### Effective hole mass and band gap of crystals that contain oxygen from calculation

Below are 9 crystals that contain oxygen. Their effective hole mass and band gap come from PBEsol calculations carried out in VASP.

<table>
<tr><th>crystal</th><th>structure</th><th>hole mass (mₑ)</th><th>band gap (eV)</th></tr>
<tr><td>Y2MgGeO6</td><td>P4/mmm</td><td>0.9</td><td>2.68</td></tr>
<tr><td>TaNbAl2O8</td><td>Imm2</td><td>1.8</td><td>2.26</td></tr>
<tr><td>LaYGa2O6</td><td>I-42m</td><td>0.8</td><td>3.63</td></tr>
<tr><td>NbPb2BiO6</td><td>Amm2</td><td>0.6</td><td>1.54</td></tr>
<tr><td>SrTi2PbO6</td><td>I4mm</td><td>1.0</td><td>1.94</td></tr>
<tr><td>HfAg2MoO6</td><td>R-3</td><td>1.7</td><td>0.88</td></tr>
<tr><td>Sc2Cd3SnO8</td><td>Cm</td><td>3.7</td><td>1.03</td></tr>
<tr><td>HfTiPb3O7</td><td>I4mm</td><td>0.6</td><td>1.33</td></tr>
<tr><td>NaLaTa2O7</td><td>P4/mmm</td><td>1.0</td><td>2.16</td></tr>
</table>

Sorting the crystals by effective hole mass gives no clear pattern in their band gap. Measured band gaps are usually larger than those obtained with PBEsol.